Calculated mean nearest-neighbour distance and minimum direct gap for crystals of space group Pmm2

We ran PBE calculations in VASP on 11 crystals of space group Pmm2, and the table shows the resulting mean nearest-neighbour distance and minimum direct gap.

```
crystal     mean nearest-neighbour distance (Å)  minimum direct gap (eV)
Cd4Te3Se                                   2.78                    0.440
HgPbSeS                                    2.74                    0.948
CaMgAsBr                                   2.71                    1.269
ZrHf3Se8                                   2.67                    0.283
Cd4SeS3                                    2.58                    0.810
Zr3HfS8                                    2.55                    0.954
Al4As3P                                    2.44                    1.448
ScBiO3                                     2.16                    1.384
Ba3ZrTi2O9                                 2.13                    2.557
Ti2SnPb3O9                                 2.03                    1.870
Al3BN4                                     1.75                    2.885
```

The mean nearest-neighbour distance ranges from 1.75 Å for Al3BN4 up to 2.78 Å for Cd4Te3Se. The minimum direct gap and the mean nearest-neighbour distance broadly move in opposite directions here, with a larger minimum direct gap typically paired with a smaller mean nearest-neighbour distance.

HgPbSeS and ZrHf3Se8 break the pattern: HgPbSeS has the larger minimum direct gap of the two (0.948 eV versus 0.283 eV), and still its mean nearest-neighbour distance (2.74 Å) is larger than that of ZrHf3Se8 (2.67 Å). The same happens with CaMgAsBr and Cd4SeS3: although the minimum direct gap of CaMgAsBr is larger (1.269 eV compared with 0.810 eV), the mean nearest-neighbour distance of CaMgAsBr is larger, at 2.71 Å against 2.58 Å for Cd4SeS3.